# Calculated formation energy and effective hole mass for crystals of space group P1

We calculate the formation energy and effective hole mass of 11 crystals of space group P1 with PBE in VASP 6.6.1 and collect the values in the table below.

```
crystal        formation energy (eV/atom)  hole mass (mₑ)
Y4Sc2AlInN8                       −1.3476             0.7
Si3GeC2S2O2                       −0.6683             2.5
MgZnGeSnN4                        −0.2550             0.4
Cs4Ga3BSe12                       −0.7453             2.0
Al5Sb3AsP                         −0.2972             0.2
NaLi7B4O10                        −2.2620             2.9
ZrZn4SiGeSnN8                     −0.4324             0.6
Sc2GaInO6                         −2.5376             2.6
Cs2Ga2Te3S                        −0.8086             1.2
Li2AsPSe4                         −0.5432             0.6
Ga5SbAsP3                         −0.3293             0.1
```

Sc2GaInO6 shows the lowest formation energy, −2.5376 eV/atom, and MgZnGeSnN4 the highest, −0.2550 eV/atom. The table shows a tendency for the formation energy to decrease as the effective hole mass increases.

Si3GeC2S2O2 and Y4Sc2AlInN8 go against this tendency: Si3GeC2S2O2 has the larger effective hole mass (2.5 mₑ against 0.7 mₑ), yet its formation energy is higher (−0.6683 eV/atom against −1.3476 eV/atom). The mean formation energy is −1.8226 eV/atom for the 3 crystals that contain oxygen and −0.5948 eV/atom for all others.